We calculate the effective electron mass and maximum zone-centre phonon frequency without LO shift of 17 crystals of space group R-3m with LDA in CP2K 2026.2, and the table below gives the results. We add the mean atomic mass from the formula. It is not a result of the calculations.

```
crystal,mean atomic mass (u),electron mass (mₑ),"max. phonon at Γ, no LO shift (cm⁻¹)"
As2Te2S,87,0.09,236
YInN2,58,0.20,558
YAlN2,36,0.29,637
CdCl2,61,0.32,234
Ca2SbI,82,0.34,218
ScAlN2,25,0.34,698
Al4C3,21,0.34,880
ZnSiN2,30,0.44,740
ZnGeN2,42,0.44,644
CsLaTe2,132,0.48,146
Sc2Se3,65,0.48,299
ScGaN2,36,0.49,653
Ca3ZnO4,31,0.49,559
KScTe2,85,0.51,246
Ca6As3P,50,0.53,274
ScInN2,47,0.69,594
MnBi2Te2Se2,127,0.69,175
```

Of all entries, Al4C3 shows the highest maximum zone-centre phonon frequency without LO shift (880 cm⁻¹) and CsLaTe2 the lowest maximum zone-centre phonon frequency without LO shift (146 cm⁻¹). Crystals with a higher mean atomic mass mostly have a lower maximum zone-centre phonon frequency without LO shift. The tendency does not hold for ZnGeN2 and Ca3ZnO4. Although ZnGeN2 has the higher mean atomic mass of the two, 42 u against 31 u, its maximum zone-centre phonon frequency without LO shift of 644 cm⁻¹ is higher than the 559 cm⁻¹ of Ca3ZnO4.